Ionisation energy, band gap and electron affinity of films with (11-20) faces

For each of 7 films with (11-20) faces, ionisation energy, band gap and electron affinity are given. These were obtained with PBE+D4, run in CP2K. A separate LDA relaxation preceded these calculations.

```
crystal	crystal structure	film	ionisation energy (eV)	band gap (eV)	electron affinity (eV)
InN(11-20)	wurtzite	5.3 Å	5.2	0.41	4.8
Al2AsP(11-20)	P3m1	5.9 Å	5.6	1.12	4.5
AlGaBiAs(11-20)	R3m	12.6 Å	4.4	0.37	4.0
Ga2SbP(11-20)	–	8 Å, P at the surface	5.2	1.36	3.9
GaSb(11-20)	–	8 Å, Sb at the surface	4.7	0.96	3.7
Ga2SbAs(11-20)	–	8 Å, As at the surface	4.9	1.24	3.6
Na2BrCl(11-20)	R-3m	11.9 Å	6.1	4.06	2.0
```

A tendency is seen: as the band gap rises, the ionisation energy mostly rises with it. Compare Ga2SbP(11-20) (band gap 1.36 eV, ionisation energy 5.2 eV) with Al2AsP(11-20) (band gap 1.12 eV, ionisation energy 5.6 eV). Ga2SbP(11-20) has the larger band gap, yet the lower ionisation energy.